Density of states near the Fermi level and work function for films with (10-10) faces

This page collects calculated density of states near the Fermi level and work function for 17 films with (10-10) faces. The calculations used r2SCAN as implemented in VASP 6.6.1. The crystal structures were relaxed beforehand with PBEsol.

| crystal | crystal structure | film | DOS within 0.2 eV of the Fermi level (states/eV per atom) | work function (eV) |
|---|---|---|---|---|
| TiN(10-10) | NiAs type | 5.0 Å | 0.320 | 3.50 |
| NbN(10-10) | – | 10 Å, Nb at the surface | 0.415 | 3.76 |
| ZrHfN2(10-10) | R-3m | 5.5 Å | 0.360 | 3.88 |
| In5Sn(10-10) | R32 | 6.6 Å | 0.454 | 4.06 |
| HfTiN2(10-10) | P-3m1 | 7.9 Å | 0.370 | 4.09 |
| TiMoN2(10-10) | P-3m1 | 9.8 Å | 0.410 | 4.17 |
| TiWGe(10-10) | P-62m | 18.2 Å | 0.691 | 4.31 |
| TiSi(10-10) | NiAs type | 8.9 Å | 0.511 | 4.35 |
| PdPt2Sn6(10-10) | P-3m1 | 11.8 Å | 0.447 | 4.48 |
| NbReSi(10-10) | P-62m | 11.8 Å | 0.434 | 4.53 |
| Cu5Pt(10-10) | P-3m1 | 9.1 Å | 0.357 | 4.70 |
| Mn3Sb2P(10-10) | – | 10 Å, P at the surface | 0.392 | 4.72 |
| NiRu(10-10) | R-3m | 4.5 Å | 1.792 | 4.73 |
| Zr3AsN2(10-10) | – | 8 Å, As at the surface | 0.398 | 4.86 |
| Ru(10-10) | hcp | 4.7 Å | 1.292 | 4.91 |
| Ni2P(10-10) | P-62m | 20.1 Å | 0.554 | 5.01 |
| LiC6(10-10) | P6/mmm | 7.5 Å | 0.276 | 5.72 |

The highest density of states near the Fermi level in the table belongs to NiRu(10-10) (1.792 states/eV per atom), the lowest to LiC6(10-10) (0.276 states/eV per atom). No clear trend connects the work function with the density of states near the Fermi level here. Mn3Sb2P(10-10) and NiRu(10-10) are almost equal in work function, 4.72 eV and 4.73 eV, while the density of states near the Fermi level is 0.392 states/eV per atom for Mn3Sb2P(10-10) and 1.792 states/eV per atom for NiRu(10-10).